A table of crystals that contain boron with their minimum direct gap, volume per atom and formation energy

We start from a table of 11 crystals that contain boron. The columns give the minimum direct gap, volume per atom and formation energy, which were obtained from PBEsol calculations run in VASP 6.6.1.

```
crystal            minimum direct gap (eV)  volume per atom (Å³)  formation energy (eV/atom)
ScB2N3 (P3m1)                        1.276                   8.3                     −0.8230
Ga3InB2P6 (P3m1)                     0.157                  17.9                     −0.0906
NaLiB2H8 (Amm2)                      6.452                   8.6                     −0.2996
YAl3B2N6 (Cm)                        0.919                  10.6                     −0.9729
Al3B2As2P3 (R3m)                     0.490                  17.7                     −0.1835
AgBF4 (Cmcm)                         3.097                  13.3                     −2.2627
GaB2N3 (P3m1)                        2.156                   7.6                     −0.7538
B2SbP (P3m1)                         1.147                  14.6                      0.1399
InCu2BTe4 (I-4)                      0.755                  25.2                     −0.0020
Na4BN2Cl (P4/mmm)                    1.185                  25.8                     −0.7002
MgB2C2 (Pnnm)                        1.699                   9.2                     −0.1524
```

As a rule, a larger minimum direct gap tends to come with a smaller volume per atom in this table, though not in every case. An exception appears with AgBF4 and ScB2N3. Although AgBF4 has the larger minimum direct gap (3.097 eV against 1.276 eV), its volume per atom of 13.3 Å³ is larger than the 8.3 Å³ of ScB2N3.